Results for crystals that contain iodine: minimum direct gaps

Calculations with WC, carried out in FLEUR, provided the minimum direct gaps of the 8 crystals that contain iodine given in the table. All calculations were performed on structures previously relaxed with PBEsol. Unlike the other columns, the mean atomic mass is not obtained from the calculations but from the formula of each crystal.

```
crystal,structure,mean atomic mass (u),minimum direct gap (eV)
CsNaPb2I6,P4/mmm,133,1.2
InI,NiAs type,121,0.5
AgI,wurtzite,117,1.2
MgScTe2I,I-4m2,90,0.8
K4SrSe2I2,P4/mmm,73,1.9
Ca2AsI,R-3m,70,1.7
LiI,wurtzite,67,4.3
LiIO3,P6_3,36,3.5
```

Where the minimum direct gap is larger, the mean atomic mass is mostly lower. Counter to this tendency, the mean atomic mass of CsNaPb2I6 (133 u) is higher than that of MgScTe2I (90 u), even though the minimum direct gap of CsNaPb2I6 is larger (1.2 eV vs 0.8 eV). The minimum direct gap is largest for LiI (4.3 eV) and smallest for InI (0.5 eV).